Calculations with PBE+D3(BJ) in GPAW provided the longitudinal speed of sound, shear modulus, band gap and transverse speed of sound of the 10 crystals that contain zinc collected in the following table.

| crystal | longitudinal speed of sound (km/s) | shear modulus (GPa) | band gap (eV) | transverse speed of sound (km/s) |
|---|---|---|---|---|
| NaZn3 (Cu3Au type) | 3.60 | 18.88 | 0.000 | 1.87 |
| ZnTe (zinc blende) | 3.77 | 23.31 | 1.331 | 2.02 |
| ZnSe (wurtzite) | 4.33 | 26.79 | 1.371 | 2.25 |
| ZnSe (zinc blende) | 4.36 | 27.58 | 1.335 | 2.28 |
| ZnSe2 (Pa-3) | 4.25 | 31.56 | 0.753 | 2.28 |
| ZnO (P4_2/mnm) | 5.61 | 31.94 | 0.786 | 2.44 |
| ZnO (zinc blende) | 5.79 | 38.28 | 0.661 | 2.61 |
| ZnO (wurtzite) | 5.81 | 38.97 | 0.766 | 2.64 |
| ZnSe (rock salt) | 4.55 | 40.22 | 0.000 | 2.48 |
| ZnO (rock salt) | 6.32 | 70.62 | 0.875 | 3.21 |

- The transverse speed of sound and the shear modulus vary largely in the same direction: a higher transverse speed of sound usually coincides with a higher shear modulus.
- One deviation concerns ZnO (zinc blende) and ZnSe (rock salt). The transverse speed of sound is higher for ZnO (zinc blende), at 2.61 km/s against 2.48 km/s, but the shear modulus of ZnO (zinc blende), 38.28 GPa, is lower than that of ZnSe (rock salt), 40.22 GPa.
- The highest shear modulus in the table belongs to ZnO (rock salt), with 70.62 GPa. The lowest shear modulus is that of NaZn3, with 18.88 GPa.
- On average, the shear modulus is 44.95 GPa for the 4 crystals that contain oxygen and 28.06 GPa for the others.